Calculated maximum atomic spin moment, distance to the site's neighbours, change in volume per atom and maximum gap near the Fermi level: point defects in crystals that contain zirconium

Calculated maximum atomic spin moment, distance to the site's neighbours, change in volume per atom and maximum gap near the Fermi level of 14 point defects in crystals that contain zirconium are given below. Method: PBEsol. Program: unnamed code.

| crystal | crystal structure | defect | max. spin moment of an atom (μB) | mean distance to neighbours (Å) | change in volume (%) | max. gap near the Fermi level (eV) |
|---|---|---|---|---|---|---|
| ZrHf3O8 | Pmm2 | Bi-doped, cell of 24 atoms | 0.12 | 2.1903 | 3.13 | 3.2 |
| ZrHfSi2O8 | I-4m2 | B-doped, cell of 48 atoms | 0.14 | 1.4851 | −1.26 | 4.4 |
| BaZr2SnO6 | Pmm2 | Bi-doped, cell of 40 atoms | 0.14 | 2.4442 | 0.47 | 2.2 |
| ZrSiO4 | Imm2 | 12.5% Sb, −1.5% biaxial strain in the (110) plane | 0.19 | 1.9783 | −0.82 | 2.8 |
| ZrO2 | Pca2_1 | Ag-doped, cell of 24 atoms | 0.33 | 2.2322 | 0.07 | 2.7 |
| Zr2HfTiO8 | C222 | Y-doped, cell of 36 atoms | 0.34 | 2.2187 | 1.60 | 2.9 |
| ZrHfSiGeO8 | I-4 | Ta-doped, cell of 48 atoms | 0.39 | 2.1610 | −0.54 | 3.7 |
| ZrHfTi2O8 | Pm | La-doped, cell of 48 atoms | 0.40 | 2.3293 | 0.26 | 2.5 |
| ZrTiO4 | Pmc2_1 | P-doped, cell of 24 atoms | 0.42 | 2.6667 | −2.31 | 0.8 |
| BaZrO3 | cubic perovskite | 8.33% P | 0.44 | 2.5024 | 8.08 | 2.0 |
| Ba2ZrTiO6 | Fm-3m | N-doped, cell of 40 atoms | 0.48 | 2.0614 | 0.55 | 1.6 |
| Zr2HfSnS2O6 | Fmm2 | Cu-doped, cell of 24 atoms | 0.50 | 2.1448 | 7.07 | 0.8 |
| Mg2ZrO4 | I-42d | 12.5% N | 0.59 | 2.0509 | 2.30 | 2.1 |
| Zr2AuIrSn2 | R3m | Fe-doped, cell of 24 atoms | 0.73 | 2.6451 | −1.15 | 0.9 |

As a tendency, maximum gap near the Fermi level is smaller in crystals whose maximum atomic spin moment is larger. Compare Ta-doped ZrHfSiGeO8 and Bi-doped BaZr2SnO6: maximum atomic spin moment 0.39 μB against 0.14 μB, maximum gap near the Fermi level 3.7 eV against 2.2 eV. Here the larger maximum atomic spin moment comes with a maximum gap near the Fermi level that is larger. Mean maximum gap near the Fermi level: 3.6 eV for the 3 crystals that contain silicon, 2.0 eV for the rest.